The table below lists gap between filled and empty levels and distance to the site's neighbours for 15 tellurium-doped crystals, all calculated with LDA in CP2K.

| crystal | crystal structure | defect | gap between filled and empty levels (eV) | mean distance to neighbours (Å) |
|---|---|---|---|---|
| Sn2SbCl | R-3m | Te-doped, cell of 28 atoms | 0.00 | 3.114 |
| Bi4Se3 | R-3m | Te-doped, cell of 28 atoms | 0.00 | 3.031 |
| In3SbAsP | Pm | Te-doped, cell of 24 atoms | 0.00 | 2.865 |
| GaIn3Se2S2 | P3m1 | Te-doped, cell of 32 atoms | 0.36 | 2.753 |
| HgS | zinc blende | Te-doped, cell of 32 atoms | 0.00 | 2.751 |
| Cs2AgSbBr6 | Fm-3m | Te-doped, cell of 30 atoms | 0.00 | 2.730 |
| Al2SbAs | P-4m2 | Te-doped, cell of 32 atoms | 0.00 | 2.727 |
| Ge2SeS3 | – | Te-doped, sheet, cell of 36 atoms | 0.03 | 2.719 |
| MoSe2 | P6_3/mmc | Te-doped, cell of 24 atoms | 0.73 | 2.691 |
| MoS2 | P6_3/mmc | Te-doped, cell of 24 atoms | 0.62 | 2.686 |
| AlAs | wurtzite | Te-doped, cell of 36 atoms | 0.00 | 2.668 |
| Al2AsP | Pm | Te-doped, cell of 48 atoms | 0.00 | 2.641 |
| CdP2 | Pna2_1 | Te-doped, cell of 24 atoms | 0.00 | 2.587 |
| ZnS | P6_3mc | Te-doped, cell of 32 atoms | 1.59 | 2.511 |
| SiPCl | Cc | Te-doped, cell of 30 atoms | 0.00 | 2.482 |

Knowing the distance to the site's neighbours here doesn't tell you much about the gap between filled and empty levels. Te-doped Sn2SbCl comes out with the largest distance to the site's neighbours, 3.114 Å. The smallest distance to the site's neighbours belongs to Te-doped SiPCl, at 2.482 Å. Mean distance to the site's neighbours: 2.859 Å for the 4 crystals that contain antimony, 2.684 Å for all others.